For 8 point defects in crystals that contain sulfur, the substitution energy and density of states near the Fermi level listed in the table are results of calculations carried out with CP2K at the LDA level.

| crystal | crystal structure | defect | substitution energy (eV) | DOS within 0.4 eV of the Fermi level (states/eV per atom) |
|---|---|---|---|---|
| Cd3Se2S | P-3m1 | Sb-doped, cell of 24 atoms | 1.9 | 0.3 |
| Sn2TeSeS2 | P3m1 | Sb-doped, −2% biaxial strain in the (0001) plane, cell of 24 atoms | 0.2 | 0.3 |
| TiMoSe2S2 | P3m1 | P-doped, cell of 24 atoms | 2.3 | 0.3 |
| Ti2Se3S | P3m1 | Te-doped, cell of 24 atoms | 0.7 | 0.3 |
| TiMoSeS3 | P3m1 | Sb-doped, cell of 24 atoms | 2.2 | 0.3 |
| TiMoS4 | P-6m2 | As-doped, cell of 24 atoms | 1.9 | 0.4 |
| TeS3 | Im-3m | P-doped, cell of 32 atoms | -0.5 | 0.5 |
| ZrS | P4/nmm | Te-doped, cell of 32 atoms | 2.6 | 0.6 |

P-doped TeS3 has the lowest substitution energy in the table, -0.5 eV, whereas that of Te-doped ZrS, 2.6 eV, is the highest. Knowing the substitution energy of a crystal in this set says little about its density of states near the Fermi level, since the two vary without any evident pattern. Averaged over the 3 crystals that contain molybdenum, the substitution energy is 2.1 eV, while the other crystals average 1.0 eV.